### Crystals that contain silicon: calculated mean nearest-neighbour distance, Young's modulus and static permittivity

Listed below are the calculated mean nearest-neighbour distance, Young's modulus and static permittivity of 14 crystals that contain silicon. The calculations were done with PBEsol in the unnamed plane-wave code.

```
crystal      structure  mean nearest-neighbour distance (Å)  Young's modulus (GPa)  static relative permittivity
SiGe5N8           R-3m                               1.9072                  431.0                         14.91
ZnSiO3             R3c                               1.8206                  366.5                         24.27
BeAl2SiN4        I-42m                               1.7961                  336.6                          8.99
Si3Ge3N8            C2                               1.7632                  308.9                         10.66
SiSn5C6           P31m                               2.0487                  244.7                         13.16
Y2Si2O7           C2/m                               1.7444                  156.6                          9.20
Si13Ge              R3                               2.3540                  149.6                         13.55
MgZn3SiSnO8        R3m                               1.8782                  147.0                         14.31
Cd2SiGeP4          I-4                               2.3356                   99.4                         14.19
Ga2SiS           I-42d                               2.3878                   93.7                         15.69
SiO2          P4_12_12                               1.6188                   59.7                          4.07
SiGe2SnO8           C2                               1.7185                   39.9                          5.76
Ti2SiGeO8           C2                               1.7036                   38.5                          5.24
SiGeSn2O8           C2                               1.7390                   27.2                          6.03
```

The static permittivity is highest for ZnSiO3 (24.27) and lowest for SiO2 (4.07). Looking down the table, one sees that the static permittivity mostly follows the mean nearest-neighbour distance: crystals with a larger mean nearest-neighbour distance usually have a higher static permittivity.

A comparison of Si13Ge with ZnSiO3 runs against this tendency: Si13Ge has a larger mean nearest-neighbour distance (2.3540 Å against 1.8206 Å), and yet its static permittivity, 13.55, is lower than the 24.27 of ZnSiO3. ZnSiO3 and BeAl2SiN4 have nearly the same mean nearest-neighbour distance (1.8206 Å and 1.7961 Å), but their static permittivity differs clearly: 24.27 for ZnSiO3 and 8.99 for BeAl2SiN4. It should be kept in mind that such calculations cannot tell whether every one of these crystals can actually be made. Some are known only on paper.